### Volume per atom and minimum direct gap, crystals that contain oxygen

The table lists volume per atom and minimum direct gap for 7 crystals that contain oxygen, calculated with PBEsol in VASP 6.6.1. Mean atomic mass is taken from the formula alone.

```
crystal        structure  volume per atom (Å³)  minimum direct gap (eV)  mean atomic mass (u)
Hf4Ti2SiGeO16      P-4m2                  11.5                      3.9                 48.60
LaYAl2O6            P3m1                  11.8                      2.8                 37.78
TiSn3O8             Cmmm                  11.8                      2.0                 44.33
LaZn2SbO6            R-3                  13.5                      2.8                 48.74
ScAgO2              P3m1                  14.9                      0.6                 46.21
Ba2LiInO4         P4/mmm                  17.7                      1.9                 57.55
Cs2K3NaTeO2        P-4m2                  34.8                      0.2                 62.86
```

- Of all entries, Hf4Ti2SiGeO16 has the largest minimum direct gap, 3.9 eV, and Cs2K3NaTeO2 the smallest minimum direct gap, 0.2 eV.
- Crystals with a larger volume per atom mostly have a smaller minimum direct gap, with some exceptions.
- LaZn2SbO6 and TiSn3O8 go against this: LaZn2SbO6 has the larger volume per atom (13.5 Å³ against 11.8 Å³) but the larger minimum direct gap (2.8 eV against 2.0 eV).